**Volume per atom, density and effective electron mass of crystals that contain oxygen**

The volume per atom, density and effective electron mass given here for 7 crystals that contain oxygen come from LDA calculations in VASP 6.6.1.

```
crystal             volume per atom (Å³)  density (g/cm³)  electron mass (mₑ)
BaNaZrBiO6 (F-43m)                14.071              6.6                 0.3
SrZrHfPbO6 (F-43m)                13.681              8.0                 0.4
BaCaHfTiO6 (I-4)                  12.388              6.7                 1.8
HfWO5 (Cc)                        11.809              8.9                 1.2
TaNbCu2O6 (R-3)                   10.690              7.7                 0.5
Mg2TiO4 (P4_122)                  10.393              3.7                 3.8
Si2SnPbO8 (Pmmm)                  10.162              6.9                 0.2
```

No clear link between effective electron mass and density appears here. Mg2TiO4 has the largest effective electron mass in the table (3.8 mₑ), Si2SnPbO8 the smallest effective electron mass (0.2 mₑ).